Here we have 11 crystals that contain oxygen, and the table gives their band gaps as we calculate them with HSE06 in VASP. The mean atomic mass in the table doesn't come from the calculations. We get it straight from the formula.

| crystal | band gap (eV) | mean atomic mass (u) |
|---|---|---|
| SrZnO2 (Cmcm) | 3.763 | 46.25 |
| Ba8S7O (P-3m1) | 2.761 | 83.69 |
| ZrSnO4 (Pmmn) | 3.614 | 45.66 |
| YVO4 (I4_1/a) | 4.529 | 33.97 |
| Cd4SiGeO8 (P2/m) | 2.432 | 48.45 |
| AlGaCu2O4 (P2/c) | 2.995 | 35.97 |
| YCuSeO (P4/nmm) | 2.399 | 61.86 |
| Lu2VBiO8 (I-4) | 3.513 | 61.49 |
| La2MgMnO6 (R-3) | 3.932 | 45.31 |
| Sr2CuAuO4 (C2/m) | 2.582 | 62.47 |
| LaGa2Ag3O6 (C2/m) | 2.283 | 58.16 |

YVO4 has the largest band gap in the table, 4.529 eV, and LaGa2Ag3O6 has the smallest, 2.283 eV. When the mean atomic mass goes up, the band gap mostly goes down.

Take Ba8S7O and LaGa2Ag3O6. The mean atomic mass of Ba8S7O is higher, 83.69 u against 58.16 u, but its band gap, 2.761 eV, is larger than that of LaGa2Ag3O6, 2.283 eV. We also see it for SrZnO2 compared with AlGaCu2O4: SrZnO2 has the higher mean atomic mass, 46.25 u to 35.97 u, while its band gap of 3.763 eV is larger than the 2.995 eV we get for AlGaCu2O4. Among these crystals, 3 contain copper. Their band gap averages 2.659 eV, compared with 3.353 eV for the others. YCuSeO and Lu2VBiO8 have almost the same mean atomic mass, 61.86 u and 61.49 u, but their band gap differs clearly: 2.399 eV against 3.513 eV.